A comparison of electron affinity, ionisation energy and band gap for single layers

For this report, the electron affinity, ionisation energy and band gap of 17 single layers were calculated with HSEsol using VASP 6.6.1, and the results are collected in the following table. For the structures, I used geometries that had been relaxed earlier with rev-vdW-DF2.

```
crystal	electron affinity (eV)	ionisation energy (eV)	band gap (eV)
MoO3	6.8	9.62	2.9
ZrSnS4	6.2	7.22	1.0
ScFeCl6	5.8	8.83	3.1
BiIO	4.7	6.97	2.2
PtSnSe4	4.6	6.11	1.5
CrBr3	4.5	7.55	3.0
SnSb2Te4	4.3	5.14	0.8
GeBi2Te4	4.2	5.59	1.3
CoCl2	4.2	7.97	3.8
BP	4.1	5.44	1.3
P	4.0	6.72	2.7
MoTe2	3.6	5.29	1.6
Si3H	3.6	5.03	1.5
WTe2	3.5	5.10	1.6
SnSe	3.3	4.69	1.4
MnCl2	3.3	7.77	4.5
PbSe	3.1	4.90	1.8
```

At 9.62 eV, the ionisation energy of MoO3 is the highest in the table, whereas SnSe has the lowest ionisation energy, with 4.69 eV. The electron affinity and the ionisation energy appear to be linked, since a larger electron affinity generally comes with a higher ionisation energy in this set. An example that breaks the trend is SnSb2Te4, whose electron affinity of 4.3 eV is larger than the 3.3 eV of MnCl2, but whose ionisation energy of 5.14 eV is lower than the 7.77 eV of MnCl2.